### Table of formation energy, mean nearest-neighbour distance and band gap for crystals that contain phosphorus

This table holds calculated formation energy, mean nearest-neighbour distance and band gap for 10 crystals that contain phosphorus. The method was SCAN, run in VASP 6.6.1. Unlike the other columns, the mean atomic mass is fixed by the formula. It was not calculated.

| crystal | formation energy (eV/atom) | mean nearest-neighbour distance (Å) | mean atomic mass (u) | band gap (eV) |
|---|---|---|---|---|
| In4Sb3P (P-43m) | -0.18 | 2.6880 | 106.94 | 0.00 |
| In4SbP3 (P-43m) | -0.25 | 2.6016 | 84.25 | 0.31 |
| GaIn3P4 (P-43m) | -0.34 | 2.4539 | 67.26 | 1.13 |
| CaMgSnPBr3 (Pmmm) | -1.24 | 2.8455 | 64.83 | 0.00 |
| AlGa2As2P (P3m1) | -0.49 | 2.4090 | 57.87 | 1.34 |
| Ga3InP4 (P-4m2) | -0.41 | 2.3890 | 55.99 | 1.66 |
| AlInP2 (R3m) | -0.51 | 2.4056 | 50.94 | 1.65 |
| B5As4P (R3m) | -0.17 | 2.0288 | 38.47 | 1.34 |
| AlP (wurtzite) | -0.75 | 2.3646 | 28.98 | 2.30 |
| AlPO4 (I-4) | -2.96 | 1.5558 | 20.33 | 6.45 |

Where the mean atomic mass is higher, the mean nearest-neighbour distance is mostly larger too. Check In4SbP3 and CaMgSnPBr3 for yourself. In4SbP3 has the higher mean atomic mass (84.25 u, against 64.83 u for CaMgSnPBr3), yet its mean nearest-neighbour distance (2.6016 Å) is smaller than that of CaMgSnPBr3 (2.8455 Å). The mean nearest-neighbour distance ranges from 1.5558 Å for AlPO4 to 2.8455 Å for CaMgSnPBr3.